revPBE calculations in VASP 6.6.1 supplied the minimum optical phonon frequency, maximum zone-centre phonon frequency without LO shift and minimum direct gap of the 8 crystals of two elements in the following table.

```
crystal  structure  min. optical phonon at Γ (cm⁻¹)  max. phonon at Γ, no LO shift (cm⁻¹)  minimum direct gap (eV)
CuCl      wurtzite                             37.9                                   229                     0.59
Si2Ge         P3m1                             75.1                                   468                     1.09
Si3Ge         P3m1                             88.7                                   476                     0.62
Si5Ge         Imm2                            119.0                                   488                     1.11
Si7Ge        P-4m2                            103.1                                   489                     0.75
Cu2O         Pn-3m                             75.8                                   585                     0.41
AlN       wurtzite                            236.7                                   700                     3.98
SiC       wurtzite                            256.6                                   809                     3.95
```

No crystal in the table exceeds AlN in minimum direct gap (3.98 eV), and none falls below Cu2O (0.41 eV). On the whole, the minimum direct gap is larger where the minimum optical phonon frequency is higher. A departure from this is found for Si3Ge and Si2Ge. Although the minimum optical phonon frequency of Si3Ge is higher (88.7 cm⁻¹ versus 75.1 cm⁻¹), its minimum direct gap is smaller (0.62 eV versus 1.09 eV). The 4 crystals that contain germanium have a mean minimum direct gap of 0.89 eV, the remainder one of 2.23 eV.